### Data set on point defects in crystals that contain niobium, with maximum atomic spin moment and gap between filled and empty levels

For 7 point defects in crystals that contain niobium, maximum atomic spin moment and gap between filled and empty levels were calculated with PBEsol in CP2K and are given in the table. Relaxation of the structures had been done with PBE, ahead of the calculations listed here.

\begin{tabular}{lrrrr}
\hline
crystal & crystal structure & defect & max. spin moment of an atom (μB) & gap between filled and empty levels (eV) \\
\hline
LaYNb2O8 & C2 & Nb vacancy (site 2 of 2), cell of 23 atoms & 1.127 & 0.0 \\
Li2TaNbO6 & R3 & Ta vacancy, cell of 39 atoms & 1.029 & 0.0 \\
TaNbO5 & P2\_1/m & P-doped, cell of 28 atoms & 0.894 & 0.7 \\
TaNbAl2N4O2 & P1 & 12.5\% C & 0.730 & 0.9 \\
NbAlPb2O6 & Pmm2 & 16.7\% N & 0.704 & 0.0 \\
Lu2TaNbO8 & P2 & Ta-on-Lu antisite (site 1 of 2), cell of 24 atoms & 0.684 & 0.0 \\
LiNbO3 & R-3 & Pb-doped, cell of 40 atoms & 0.457 & 0.1 \\
\hline
\end{tabular}

In maximum atomic spin moment, the table spanned 0.457 μB (Pb-doped LiNbO3) to 1.127 μB (the Nb vacancy in LaYNb2O8). In this set, gap between filled and empty levels and maximum atomic spin moment appeared unrelated.